Survey of density of states near the Fermi level and volume per atom in crystals of space group P4/nmm

For 14 crystals of space group P4/nmm, the density of states near the Fermi level and volume per atom were calculated with PBEsol in VASP 6.6.1. The results follow.

\begin{tabular}{lrr}
\hline
crystal & DOS within 0.2 eV of the Fermi level (states/eV per atom) & volume per atom (Å³) \\
\hline
NbSiC & 0.457 & 11.848 \\
FeRu & 1.062 & 12.114 \\
PtSO & 0.511 & 12.395 \\
CoPdGe & 0.980 & 13.220 \\
CaFePF & 0.469 & 14.241 \\
HfRhSiP & 0.401 & 15.179 \\
LiZrSiAs & 0.195 & 16.280 \\
HfGeS & 0.150 & 16.862 \\
HfPdGe & 0.691 & 17.591 \\
TiGeSb & 0.444 & 18.340 \\
In2PF & 0.210 & 20.831 \\
ZrPdPb2 & 0.479 & 21.933 \\
LiZrPb2 & 0.540 & 22.007 \\
ThBiSe & 0.491 & 27.183 \\
\hline
\end{tabular}

No clear relation between density of states near the Fermi level and volume per atom is apparent in this table.